# Comparison of crystals that contain yttrium by maximum zone-centre phonon frequency without LO shift and volume per atom

The table below lists the maximum zone-centre phonon frequency without LO shift and volume per atom of 16 crystals that contain yttrium. All values were calculated with PET-OMat-S in UPET.

```
crystal        structure  max. phonon at Γ, no LO shift (cm⁻¹)  volume per atom (Å³)
Y2Ni2SiTe            R3m                                270.79                20.086
Y2Se3               Immm                                196.87                29.642
YFe2         cubic Laves                                227.50                15.834
YAlGaN3               Cm                                699.48                13.068
YGa4N5              R-3m                                626.17                10.761
Y4MgScRh2           R-3m                                250.88                23.273
YMgPt              P-62m                                286.85                21.448
Y3Sc2Ga3N8            Cm                                677.84                12.958
Y2GeS4             I-4m2                                262.93                23.823
YAl4BN6             P3m1                               1125.50                11.003
YHfCo11             Imm2                                322.58                12.743
Y2Sc5GaN8           C222                                670.43                12.241
Y2MnFeO6           Fm-3m                                731.43                11.049
YTi3N4             Pm-3m                                678.11                10.907
Y4Sc2GaInN8           Pm                                586.36                13.090
YAlIn2N4              Cm                                620.88                15.144
```

- As a rough rule in this set, the larger the volume per atom, the lower the maximum zone-centre phonon frequency without LO shift, with some pairs breaking the pattern.
- Compare YAlGaN3 with YGa4N5. The volume per atom is 13.068 Å³ for YAlGaN3 and 10.761 Å³ for YGa4N5, so YAlGaN3 has the larger volume per atom. Even so, its maximum zone-centre phonon frequency without LO shift is higher: 699.48 cm⁻¹ against 626.17 cm⁻¹.
- With a volume per atom of 11.003 Å³, YAl4BN6 is close to YTi3N4 at 10.907 Å³. Their maximum zone-centre phonon frequencies without LO shift are not close, though, at 1125.50 cm⁻¹ and 678.11 cm⁻¹.